# Calculated band gap and maximum atomic spin moment of crystals that contain oxygen

The table lists the band gap and maximum atomic spin moment of 11 crystals that contain oxygen. The values were calculated with HISS in the unnamed plane-wave code. The calculations used structures relaxed beforehand with HSE06. The mean atomic mass comes from the formula alone, not from the calculations.

```
crystal     structure  mean atomic mass (u)  band gap (eV)  max. spin moment of an atom (μB)
Ba2CuP2O8        C2/m                    41           4.74                              0.80
V2CuO6            P-1                    29           4.38                              0.80
MoO2         fluorite                    43           3.69                              1.48
La2MgMnO6         R-3                    45           4.65                              2.74
Co2As2O7         C2/m                    35           4.95                              2.75
La2MnCdO6         R-3                    54           3.98                              2.79
Ba2Al3FeO8         P3                    39           5.79                              4.00
Ba2GaFe3O8         P3                    46           4.04                              4.02
MgMnW2O8           P2                    48           3.97                              4.40
MgMnW2O8          P-1                    48           4.07                              4.40
MnWO4            P2/c                    50           3.79                              4.43
```

Of the crystals in the table, Ba2Al3FeO8 has the largest band gap, at 5.79 eV. MoO2 has the smallest, at 3.69 eV. Crystals with a higher mean atomic mass mostly have a smaller band gap. MgMnW2O8 (P-1) and MoO2 are an exception. MgMnW2O8 (P-1) has the higher mean atomic mass (48 u against 43 u). Yet its band gap is larger, at 4.07 eV against 3.69 eV. Ba2CuP2O8 and V2CuO6 likewise depart from the pattern. Although Ba2CuP2O8 has a higher mean atomic mass (41 u versus 29 u), its band gap is larger (4.74 eV versus 4.38 eV). The mean band gap is 4.86 eV for the 3 crystals that contain barium. It is 4.19 eV for the rest.